**Crystals of space group Imm2: effective hole mass and band gap**

Each row of the table is one of 8 crystals of space group Imm2, and the columns give the effective hole mass and band gap. All values come from calculations with SCAN, run in VASP. The crystal structures had been relaxed with PBEsol before these calculations were made.

\begin{tabular}{lrr}
\hline
crystal & hole mass (mₑ) & band gap (eV) \\
\hline
SiGe2SnO8 & 1.35 & 2.339 \\
ScGaInN3 & 0.82 & 1.431 \\
YScAlN3 & 0.43 & 0.973 \\
Al5As4P & 0.42 & 1.716 \\
Zn3Se2S & 0.31 & 2.044 \\
B7As2P3N2 & 0.30 & 0.328 \\
Al5Sb4P & 0.29 & 0.942 \\
Al2Ga2InSb5 & 0.08 & 0.425 \\
\hline
\end{tabular}

There is a tendency, with some exceptions, for the band gap to be larger in crystals where the effective hole mass is larger. Not every pair follows the trend. ScGaInN3, whose effective hole mass is larger than that of Zn3Se2S (0.82 mₑ versus 0.31 mₑ), has a band gap of 1.431 eV, which is smaller than the 2.044 eV found for Zn3Se2S. SiGe2SnO8 has the largest band gap in this set, 2.339 eV, while B7As2P3N2 has the smallest, 0.328 eV.